### Band gap and formation energy in crystals of space group Cmm2

I ran PBEsol calculations in GPAW on 11 crystals of space group Cmm2 to get their band gap and formation energy. The table gives the results. Unlike the other columns, the mean atomic mass needs no calculation, since the formula fixes it.

\begin{tabular}{lrrr}
\hline
crystal & mean atomic mass (u) & band gap (eV) & formation energy (eV/atom) \\
\hline
Fe3Co2Ni2W & 73.3 & 0.00 & 0.00 \\
Al5Cu4Pt3 & 81.2 & 0.00 & -0.26 \\
TaAu3Te2Se2 & 148.1 & 0.67 & -0.25 \\
Al5Co3Cu4 & 47.2 & 0.00 & -0.01 \\
Al3GaSb2As2 & 68.0 & 0.42 & -0.23 \\
Si5Ge3 & 44.8 & 0.31 & 0.01 \\
Ta2MoO8 & 53.3 & 1.23 & -2.52 \\
ZrTi2GeO8 & 32.3 & 1.59 & -2.81 \\
TaAg3Te2Se2 & 114.7 & 1.27 & -0.28 \\
TaCu3Te2Se2 & 98.1 & 1.11 & -0.35 \\
MnW & 119.4 & 0.00 & 0.15 \\
\hline
\end{tabular}

The series TaCu3Te2Se2 1.11 eV, TaAg3Te2Se2 1.27 eV, TaAu3Te2Se2 0.67 eV shows no consistent direction in the band gap. I see the formation energy and the band gap moving in opposite directions in most cases: a crystal with a higher formation energy usually has a smaller band gap. Si5Ge3 does not fit this: its formation energy is higher than that of Al5Cu4Pt3 (0.01 eV/atom against -0.26 eV/atom), yet its band gap is larger (0.31 eV against 0.00 eV). Mean band gap: 1.07 eV over the 4 crystals that contain tantalum, 0.33 eV over the rest.